## Calculated mean nearest-neighbour distance, band gap, formation energy and density of crystals of space group P2 that contain silicon

Set: 18 crystals of space group P2 that contain silicon. Quantities: mean nearest-neighbour distance, band gap, formation energy and density. Source: PBE calculations in VASP 6.6.1.

```
crystal	mean nearest-neighbour distance (Å)	band gap (eV)	formation energy (eV/atom)	density (g/cm³)
Zr3WSi5Ge3	2.65	0.0	-0.408	6.874
LaScSi2Ge2	2.63	0.0	-0.442	5.073
HfTiSi2Ge2	2.62	0.0	-0.452	7.346
HfTi3Si6Ge2	2.60	0.0	-0.482	5.790
Ti2TaSi4Ge2	2.59	0.0	-0.463	6.598
Ti3WSi5Ge3	2.57	0.0	-0.387	6.457
ZrHfTiMoSi8	2.56	0.0	-0.499	5.854
Hf2TiMoSi8	2.56	0.0	-0.487	6.700
SiSnS4	2.23	1.5	-0.386	2.952
TaSi2Ge2PbC2	2.16	0.0	0.486	6.867
HfSiGePbO8	1.90	1.2	-2.017	7.735
HfNbSi2O8	1.84	0.0	-2.666	5.688
HfTiSi2O8	1.83	2.5	-2.843	5.281
ZrHfSi2O8	1.82	3.7	-2.896	5.499
Zr3SiGe2O12	1.78	4.5	-2.618	2.946
Li2ZnSiGeO6	1.76	3.4	-2.068	3.036
Li2ZnSi2O6	1.72	4.0	-2.396	2.708
SiGeCO6	1.50	4.2	-1.668	3.082
```

In most cases, where the band gap is larger, the mean nearest-neighbour distance is smaller. Compare SiSnS4 and HfNbSi2O8. SiSnS4 has the larger band gap, 1.5 eV against 0.0 eV. Its mean nearest-neighbour distance, 2.23 Å, is still larger than the 1.84 Å of HfNbSi2O8. The mean nearest-neighbour distance spans from 1.50 Å for SiGeCO6 to 2.65 Å for Zr3WSi5Ge3.

Calculations of this kind do not show whether all of these crystals can be made. Some of them exist only on paper.